Status of the work function and mean nearest-neighbour distance calculations for films that contain copper

The table below lists the work function and mean nearest-neighbour distance I have calculated so far for 21 films that contain copper, using PBEsol in Quantum ESPRESSO 7.5.

```
crystal,crystal structure,film,work function (eV),mean nearest-neighbour distance (Å)
CuAuSb2(10-10),P-3m1,7.4 Å,4.28,2.620
CuO(101),P4_2/mmc,12.6 Å,5.44,1.884
ZnCu(110),CsCl type,6.2 Å,4.68,2.496
NiCu3(110),–,"10 Å, Ni at the surface",4.65,2.427
Cu3Pd(111),Cu3Au type,8.4 Å,4.97,2.551
CrFeNiCu(110),P4mm,6.9 Å,4.62,2.371
Cu4Pt(10-11),R-3m,4.5 Å,4.82,2.434
MnCuAs(100),P4/nmm,5.3 Å,4.53,2.431
Al3Cu2(0001),P-3m1,10.0 Å,4.20,2.477
Ti3Cu2(0001),–,"12 Å, Cu at the surface",3.75,2.628
Cu2GeSe3(100),Imm2,6.0 Å,5.13,2.345
NiCuSe2S2(110),P2/m,8.7 Å,4.97,2.266
Ti2CuAu(110),P4mm,9.0 Å,4.49,2.590
CuSe2(001),Pa-3,12.1 Å,4.98,2.403
TiAl2Cu(100),Pmn2_1,8.2 Å,4.38,2.579
CuAuSn2(10-10),P-3m1,7.3 Å,4.28,2.628
Co2Cu(001),–,"10 Å, Cu at the surface",4.72,2.436
TiNbCu2(110),P4mm,6.6 Å,4.47,2.527
NiCu(11-20),WC type,4.9 Å,4.60,2.381
Cs2NbCuSe4(100),Fddd,7.2 Å,3.75,2.650
Al4CuRh(100),I422,9.0 Å,4.40,2.477
```

Cs2NbCuSe4(100) comes out with the largest mean nearest-neighbour distance in the table, 2.650 Å, while the smallest mean nearest-neighbour distance, 1.884 Å, belongs to CuO(101). As far as I can see, the work function tends to run against the mean nearest-neighbour distance: where the mean nearest-neighbour distance is larger, the work function is usually smaller. The trend does not hold for Cu3Pd(111) and MnCuAs(100). Although the mean nearest-neighbour distance of Cu3Pd(111) is larger (2.551 Å compared with 2.431 Å), its work function of 4.97 eV is larger than the 4.53 eV of MnCuAs(100). I also found Ti2CuAu(110) and Al3Cu2(0001) to go against the trend. The mean nearest-neighbour distance of Ti2CuAu(110) is larger, at 2.590 Å compared with 2.477 Å for Al3Cu2(0001), but its work function is larger, at 4.49 eV against 4.20 eV.